### Volume per atom, Debye temperature, bulk modulus and formation energy in a set of crystals that contain aluminium

This table collects MACE-MPA-0 results for the volume per atom, Debye temperature, bulk modulus and formation energy of 11 crystals that contain aluminium. I performed the calculations with MACE.

| crystal | structure | volume per atom (Å³) | elastic Debye temperature (K) | bulk modulus (GPa) | formation energy (eV/atom) |
|---|---|---|---|---|---|
| ScAlGaN3 | P3m1 | 9.939 | 726.27 | 225.1 | -1.042 |
| MgZnAl4S8 | F-43m | 18.741 | 469.91 | 90.5 | -1.104 |
| Al8CoNiCu4Pt2 | Fmm2 | 13.219 | 306.68 | 148.7 | -0.488 |
| TiAlCuRh | F-43m | 14.144 | 352.86 | 165.9 | -0.636 |
| KTi2AlO6 | Amm2 | 16.775 | 477.39 | 76.2 | -2.905 |
| Sc3AlN | Pm-3m | 17.131 | 616.67 | 104.8 | -1.104 |
| AlGa3In4P8 | P3m1 | 23.711 | 334.31 | 72.7 | -0.328 |
| AlCoNi | half-Heusler | 13.883 | 251.37 | 127.9 | 0.046 |
| Al3Rh | Cu3Au type | 14.364 | 417.87 | 146.9 | -0.507 |
| AlGaIn2S6 | P-6m2 | 21.210 | 331.22 | 82.0 | -0.622 |
| Al2CoNi | P2/m | 12.295 | 459.19 | 145.2 | -0.334 |

Crystals with a larger volume per atom tend to have a lower bulk modulus. Compare TiAlCuRh and Al2CoNi. The volume per atom of TiAlCuRh is larger (14.144 Å³ against 12.295 Å³), but its bulk modulus is higher (165.9 GPa against 145.2 GPa), contrary to the tendency. The bulk modulus ranges from 72.7 GPa for AlGa3In4P8 to 225.1 GPa for ScAlGaN3.